**Calculated band gap, density and volume per atom of crystals that contain tellurium**

Using MS-B86bl in VASP 6.6.1, I worked out the band gap, density and volume per atom for 8 crystals that contain tellurium, and these calculated values make up the table below. The column for mean atomic mass follows from the formula alone and did not need any calculation.

| crystal | structure | band gap (eV) | density (g/cm³) | volume per atom (Å³) | mean atomic mass (u) |
|---|---|---|---|---|---|
| Bi2Te3 | R-3m | 0.000 | 8.12 | 32.76 | 160.15 |
| CdTe | rock salt | 0.000 | 7.12 | 28.01 | 120.00 |
| CdTe | R3m | 0.868 | 5.60 | 35.59 | 120.00 |
| CdTe | zinc blende | 0.855 | 5.60 | 35.57 | 120.00 |
| Sn3Te2Se | I4/mmm | 0.000 | 6.28 | 30.44 | 115.05 |
| LiAlTe2 | I-42d | 2.830 | 3.86 | 31.09 | 72.28 |
| Mg3Te2Se | Immm | 0.832 | 4.55 | 24.75 | 67.85 |
| TeO3 | R-3c | 1.440 | 6.03 | 12.09 | 43.90 |

Broadly speaking, the density falls as the band gap rises, though there are some exceptions. TeO3 goes against this. Its band gap is larger than that of Mg3Te2Se (1.440 eV against 0.832 eV), yet its density is higher (6.03 g/cm³ against 4.55 g/cm³).